The following density, formation energy and shear modulus of 8 crystals of space group P4/mmm come from calculations I ran in UPET 0.3.1 with PET-MAD-S 1.6. Note on the table: the mean atomic mass is taken from the formula and is not a calculated quantity.

```
crystal     density (g/cm³)  formation energy (eV/atom)  shear modulus (GPa)  mean atomic mass (u)
CsScBrCl2              3.80                     -2.1396                19.52                 65.73
TiAl                   3.86                     -0.4629                71.11                 37.42
ZnCd2Br4F2             4.37                     -1.4520                11.05                 71.98
Cs2SnPbI6              4.52                     -1.2607                 7.49                135.31
CdSnPb2S4              6.48                     -0.5965                28.46                 96.72
InCu2Ag                9.46                      0.0436                31.20                 87.45
HfNbN2                11.08                     -1.5246                85.95                 74.85
Hf2CN                 13.19                     -1.5826               166.94                 95.75
```

For these crystals, formation energy and mean atomic mass appear unrelated. InCu2Ag has the highest formation energy in the table, at 0.0436 eV/atom, and CsScBrCl2 the lowest, at -2.1396 eV/atom.